This table reports the band gaps of 9 crystals of space group Fm-3m, calculated with PBE using ABINIT. Before these calculations, the structures had been relaxed with PBEsol. Mean atomic masses were obtained from the formulas and are not outputs of the calculations.

| crystal | mean atomic mass (u) | band gap (eV) |
|---|---|---|
| Ba2YNbO6 | 55 | 3.08 |
| Sr2CaMoO6 | 41 | 2.12 |
| Li2TaNbO6 | 38 | 2.06 |
| K2TaNbO6 | 45 | 1.88 |
| Li3Sb | 36 | 0.72 |
| In6I3N | 108 | 0.00 |
| MgNb3 | 76 | 0.00 |
| CuPt7 | 179 | 0.00 |
| AuPt7 | 195 | 0.00 |

In most cases, a higher mean atomic mass goes together with a smaller band gap. This does not hold for Ba2YNbO6 compared with Li3Sb. With a higher mean atomic mass, 55 u versus 36 u, Ba2YNbO6 nonetheless has a larger band gap, 3.08 eV versus 0.72 eV. A mean band gap of 2.29 eV is found for the 4 entries that contain oxygen, while the remaining entries give 0.14 eV. Calculations of this kind do not show whether all of these crystals can be made, and some of them exist only on paper.